This brief covers 18 films that contain cadmium. Their ionisation energy, electron affinity and band gap, as listed in the table, were calculated with HSE06 in VASP. The geometries were not optimised in these runs but taken from relaxations performed with r2SCAN.

| crystal | crystal structure | film | ionisation energy (eV) | electron affinity (eV) | band gap (eV) |
|---|---|---|---|---|---|
| BaCdPF(100) | P4/nmm | 8.7 Å | 4.024 | 2.245 | 1.778 |
| CdSb(010) | Pbca | 4.1 Å | 4.870 | 3.362 | 1.508 |
| CdPb4Te4S(11-20) | R3m | 6.6 Å | 4.872 | 4.107 | 0.766 |
| Cd2TeSe(100) | P4/nmm | 4.2 Å | 5.209 | 3.849 | 1.360 |
| Zn2CdHg3Te6(010) | Cm | 20.1 Å | 5.423 | 4.136 | 1.288 |
| InCd2CuS4(100) | I-42m | 5.6 Å | 5.621 | 3.512 | 2.109 |
| CdO(001) | rock salt | 11.8 Å | 5.692 | 4.712 | 0.980 |
| CdGeAs2(110) | I-42d | 4.3 Å | 5.722 | 4.163 | 1.559 |
| ZnCd4Te4Se(11-20) | R3m | 6.7 Å | 5.830 | 3.551 | 2.278 |
| MgCdAsCl(11-20) | P3m1 | 4.4 Å | 5.852 | 3.713 | 2.139 |
| In4CdP4Se(11-20) | R3m | 4.2 Å | 5.860 | 3.353 | 2.507 |
| Cd2TeS(11-20) | R3m | 6.5 Å | 6.039 | 3.683 | 2.357 |
| CdSe(10-10) | wurtzite | 15.2 Å | 6.247 | 4.331 | 1.916 |
| BeCdHgSe3(11-20) | P3m1 | 6.1 Å | 6.254 | 3.931 | 2.323 |
| MgCd3O4(010) | Amm2 | 12.9 Å | 6.298 | 4.613 | 1.685 |
| CdHgSeS(11-20) | P3m1 | 6.4 Å | 6.321 | 3.975 | 2.346 |
| Be4CdSe2S3(11-20) | R3m | 5.4 Å | 6.809 | 3.409 | 3.401 |
| MgZn2CdS4(010) | Cm | 9.8 Å | 6.847 | 3.292 | 3.555 |

In terms of band gap, MgZn2CdS4(010) (3.555 eV) and CdPb4Te4S(11-20) (0.766 eV) mark the two ends of the range. As a rule, though not without exception, the crystals with a larger band gap also show a higher ionisation energy.

The tendency does not hold for BaCdPF(100) and CdO(001). Although BaCdPF(100) has a larger band gap (1.778 eV, against 0.980 eV for CdO(001)), its ionisation energy of 4.024 eV is lower than the 5.692 eV of CdO(001). For the 6 crystals that contain sulfur, the band gap averages 2.422 eV. The remaining crystals average 1.777 eV.